# Volume per atom and density for a set of crystals that contain oxygen

For 7 crystals that contain oxygen, I calculated the volume per atom and density with rigid-ion Morse in LAMMPS. The results are in the table below. Unlike the other columns, the mean atomic mass is taken from the formula rather than from the calculations.

| crystal | volume per atom (Å³) | density (g/cm³) | mean atomic mass (u) |
|---|---|---|---|
| TiGeO4 (P6_3mc) | 22.016 | 2.3 | 31 |
| Sc2O3 (R3m) | 12.653 | 3.6 | 28 |
| SrO (P6_3/mmc) | 20.986 | 4.1 | 52 |
| MgZnO2 (Pc) | 11.844 | 4.3 | 30 |
| Zr3SnO8 (Cm) | 14.812 | 4.9 | 43 |
| ZrSi2Ge4SnO16 (Cm) | 9.838 | 5.7 | 34 |
| NiO (CsCl type) | 8.607 | 7.2 | 37 |

There is a general tendency for the density to be lower where the volume per atom is larger. For SrO and Sc2O3 the tendency is reversed. The volume per atom is 20.986 Å³ for SrO and 12.653 Å³ for Sc2O3, while the density is 4.1 g/cm³ and 3.6 g/cm³, so that the density of SrO is higher despite its larger volume per atom. Although the volume per atom is larger for SrO, it is the denser of the two. Its mean atomic mass of 52 u, compared with 28 u for Sc2O3, more than makes up for the extra volume. The volume per atom is largest for TiGeO4 and smallest for NiO, at 22.016 Å³ and 8.607 Å³.